## Table of longitudinal speed of sound and volume per atom for crystals of space group Amm2

Listed below are the longitudinal speed of sound and volume per atom of 12 crystals of space group Amm2. The numbers come from calculations with PET-MAD-S 1.6 as the method and UPET as the code.

```
crystal      longitudinal speed of sound (km/s)  volume per atom (Å³)
Cs4Au4I3Br9                                 2.0                36.566
Ge4SnPb3                                    3.2                31.440
Th3AlGa2Rh3                                 3.9                20.402
ScZr5VTe2                                   4.8                21.686
Ge7C                                        4.9                20.967
TiTaAl3Ag                                   5.6                16.204
WMoSiGe3                                    6.0                14.574
WMoSO3                                      6.3                12.764
ZrTi2WSi8                                   6.7                14.591
Nb6Si2CN3                                   6.8                13.011
Hf3Nb5C5N3                                  6.8                11.500
TiNbSi4                                     7.4                14.389
```

In the volume per atom column, the top value is found for Cs4Au4I3Br9 and the bottom value for Hf3Nb5C5N3, 36.566 Å³ and 11.500 Å³ respectively. In most pairs of crystals, the one with the higher longitudinal speed of sound has the smaller volume per atom. The longitudinal speed of sound of TiNbSi4 is higher than that of WMoSO3, 7.4 km/s compared with 6.3 km/s, and still its volume per atom is larger: 14.389 Å³ for TiNbSi4, 12.764 Å³ for WMoSO3. A mean volume per atom of 12.967 Å³ is found for the 3 crystals that contain niobium, compared with 21.022 Å³ for all others.